Calculated outward shift of the neighbours and maximum shift of a host atom for 16 point defects in crystals that contain gallium (PBEsol, GPAW).

| crystal | crystal structure | defect | mean outward shift of neighbours (Å) | max. shift of a host atom (Å) |
|---|---|---|---|---|
| AlGa2As3 | P3m1 | As-on-Ga antisite (site 2 of 2), +3% biaxial strain in the (0001) plane, cell of 24 atoms | 0.09 | 0.12 |
| Ga2SeS | – | S-on-Ga antisite (next to 1 Ga and 3 Se), sheet, cell of 36 atoms | 0.16 | 0.61 |
| Li2GaRh | F-43m | Rh-on-Ga antisite, cell of 32 atoms | 0.01 | 0.05 |
| Be3Ga | P-6m2 | Ga vacancy, cell of 47 atoms | -0.11 | 0.11 |
| Ga6SbAs5 | P3m1 | As vacancy (site 1 of 5), cell of 35 atoms | -0.57 | 2.03 |
| GaInS3 | R32 | In-on-Ga antisite, cell of 30 atoms | 0.10 | 0.13 |
| GaGeTe | – | Ga vacancy, sheet, cell of 23 atoms | -0.12 | 1.43 |
| AlGa5As6 | P3m1 | Ga vacancy (site 2 of 5), cell of 35 atoms | -0.31 | 0.37 |
| Li3Ga2 | R-3m | Ga vacancy, cell of 34 atoms | -0.15 | 2.22 |
| Al2GaAs3 | C2/m | As-on-Ga antisite, cell of 30 atoms | 0.00 | 0.04 |
| Ga2TeS2 | I4_1md | S vacancy, cell of 29 atoms | 0.04 | 1.01 |
| Ga2CS | R3m | S-on-C antisite, cell of 28 atoms | 0.36 | 0.40 |
| AlGaSbAs | R3m | Ga-on-As antisite, cell of 28 atoms | -0.01 | 0.09 |
| AlGaIn2As4 | R3m | As-on-In antisite (site 1 of 2), cell of 32 atoms | -0.01 | 0.03 |
| LiGa2CuS4 | I-42m | Ga vacancy, cell of 31 atoms | -0.18 | 0.22 |
| GaCuS2 | I-42d | Cu vacancy, cell of 31 atoms | -0.09 | 0.09 |

The maximum shift of a host atom does not follow the outward shift of the neighbours in any obvious way across these crystals. The largest maximum shift of a host atom in the table is that of the Ga vacancy in Li3Ga2 (2.22 Å), the smallest that of the As-on-In antisite in AlGaIn2As4 (0.03 Å).